Computed ionisation energy, band gap and electron affinity of films that contain tin

For 6 films that contain tin, the ionisation energy, band gap and electron affinity listed in the table are results of calculations carried out with SIESTA at the PBE+D3(BJ) level. All crystals were first relaxed at the PBEsol level, and these structures were then used throughout.

```
crystal	crystal structure	film	ionisation energy (eV)	band gap (eV)	electron affinity (eV)
Cs2SnF6(11-20)	P-3m1	9.4 Å	7.72	5.12	2.604
ZnSnO3(001)	C2/m	5.9 Å	7.35	2.01	5.337
SnO2(0001)	P3_121	6.3 Å	7.68	1.49	6.193
GeSnO4(100)	Cmmm	9.7 Å	7.61	0.58	7.029
SiGeSnN4(010)	P2_1/m	7.8 Å	5.52	0.27	5.247
MgSn2O5(001)	Cmcm	5.1 Å	5.69	0.17	5.516
```

On the whole, the band gap and the ionisation energy rise together: where the band gap is larger, the ionisation energy is usually higher too. A counterexample is provided by ZnSnO3(001), whose band gap is larger than that of SnO2(0001) (2.01 eV against 1.49 eV) while its ionisation energy is lower (7.35 eV against 7.68 eV).